The following table contains the volume per atom and density of 7 crystals that contain molybdenum. None of the values are measured. They were obtained from calculations with optB88-vdW in CP2K.

```
crystal,structure,volume per atom (Å³),density (g/cm³)
WMo3Te8,Imm2,27.19,7.6
MoSnSe4,P-3m1,24.03,6.1
WMoTe2Se2,P-6m2,24.01,8.0
WMoSe4,P-3m1,21.43,7.7
Mo3Se5S,P3m1,20.84,6.3
Nb2Mo3,I4/mmm,16.78,9.4
Hf2NbMoC4,R3m,11.57,10.7
```

The highest density in the table belongs to Hf2NbMoC4 (10.7 g/cm³), while MoSnSe4 has the lowest (6.1 g/cm³). A higher density usually goes together with a smaller volume per atom in this table. Not every pair follows this rule. With 8.0 g/cm³ against 6.3 g/cm³, WMoTe2Se2 has a higher density than Mo3Se5S, but its volume per atom is larger: 24.01 Å³ compared with 20.84 Å³. Density depends on both atomic mass and volume per atom. For WMoTe2Se2, the mean atomic mass of 115 u, compared with 79 u for Mo3Se5S, more than offsets its larger volume per atom, so WMoTe2Se2 is the denser crystal. Of the crystals listed, 4 contain selenium. Their mean density is 7.0 g/cm³, while the mean for all others is 9.2 g/cm³.